The table lists density, volume per atom and maximum atomic spin moment for 6 crystals that contain hafnium, calculated with PBEsol in VASP. Mean atomic masses are fixed by the formulas and need no calculation.

```
crystal	mean atomic mass (u)	density (g/cm³)	volume per atom (Å³)	max. spin moment of an atom (μB)
YHfFe4 (F-43m)	82	9.50	14.295	1.761
HfVSiC (R3m)	67	8.43	13.276	0.327
HfTi2WO8 (C222)	49	6.56	12.355	0.526
HfCdCuSnO6 (R3)	57	7.85	12.044	0.621
HfNb2VO8 (P2/m)	45	6.55	11.469	1.874
HfTiCrN3 (I4mm)	53	8.94	9.915	2.227
```

The largest volume per atom belongs to YHfFe4 (14.295 Å³), the smallest to HfTiCrN3 (9.915 Å³). As mean atomic mass rises, volume per atom mostly rises too. HfCdCuSnO6 and HfTi2WO8 break the pattern. The mean atomic mass of HfCdCuSnO6 is higher (57 u against 49 u), but its volume per atom is smaller (12.044 Å³ against 12.355 Å³).